The maximum atomic spin moments shown for these 9 crystals of four elements are calculated values, obtained with revTPSS in VASP 6.6.1. The atomic positions and cell shapes were taken from r2SCAN relaxations done beforehand. The mean atomic mass is not a calculated result. It follows directly from the chemical formula.

| crystal | mean atomic mass (u) | max. spin moment of an atom (μB) |
|---|---|---|
| CoNiCuIr (P3m1) | 93 | 1.868 |
| CrFeNiPt (Pmm2) | 90 | 2.822 |
| V2NiPt5Si8 (Pm) | 85 | 1.166 |
| CoCu2PbSe4 (I-42m) | 89 | 2.029 |
| Al5CoNi3Cu (P4mm) | 43 | 0.536 |
| Co5Ni2Si2Ge2 (P3m1) | 56 | 1.165 |
| CoCuAgIr (P3m1) | 106 | 1.909 |
| VCuCl2F (P2/m) | 41 | 2.508 |
| Mn2Cd4Se3S3 (P3m1) | 74 | 4.418 |

Knowing the maximum atomic spin moment of a crystal here says little about its mean atomic mass.